**Minimum direct gap, surface energy and mean nearest-neighbour distance of films with (001) faces: calculated values**

Using VASP and r2SCAN, we determined the minimum direct gap, surface energy and mean nearest-neighbour distance of 10 films with (001) faces. The table summarizes these results.

```
crystal,crystal structure,film,minimum direct gap (eV),surface energy (J/m²),mean nearest-neighbour distance (Å)
AgReO4(001),I4_1/a,11.6 Å,2.358,0.283,1.87
BiPO4(001),Cmcm,7.2 Å,4.630,0.390,1.66
AlAs(001),Pa-3,10.4 Å,1.865,0.632,2.40
CaTiO3(001),Pnma,5.3 Å,3.515,1.095,1.94
ScNbO4(001),P2/c,7.6 Å,3.186,1.487,1.92
HfSnO4(001),P2_1/c,8.0 Å,2.971,1.662,2.00
Ta2O5(001),C2/c,8.1 Å,3.466,1.718,1.84
Ta2ZnO6(001),P4_2/mnm,18.3 Å,2.953,2.130,1.93
SiO2(001),P4_12_12,7.1 Å,4.268,2.221,1.58
ZrTiO4(001),P2_1,10.2 Å,3.007,2.640,1.94
```

Within this set of crystals, the minimum direct gap showed no clear dependence on the surface energy. The extremes of the surface energy were 2.640 J/m² for ZrTiO4(001) and 0.283 J/m² for AgReO4(001).